# Band gaps of crystals that contain oxygen

We calculate the band gaps of 8 crystals that contain oxygen with PBEsol, running FLEUR, and collect the results in this table. A prior relaxation with PBE+D3(BJ) provides the crystal structures for these calculations. The mean atomic mass does not come from the calculations. It follows directly from the formula.

```
crystal     structure  mean atomic mass (u)  band gap (eV)
PbO            Pmn2_1                   112          1.640
MgSnO2           Imma                    44          1.561
SnO            Pmn2_1                    67          1.228
ZnO       zinc blende                    41          0.574
InHgO2           P4mm                    87          0.000
SnO            P4/nmm                    67          0.000
Au2Hg2O5        P-3m1                    97          0.000
AuO2         fluorite                    76          0.000
```

The mean atomic mass varies without any clear dependence on the band gap. PBEsol usually gives band gaps smaller than measured values.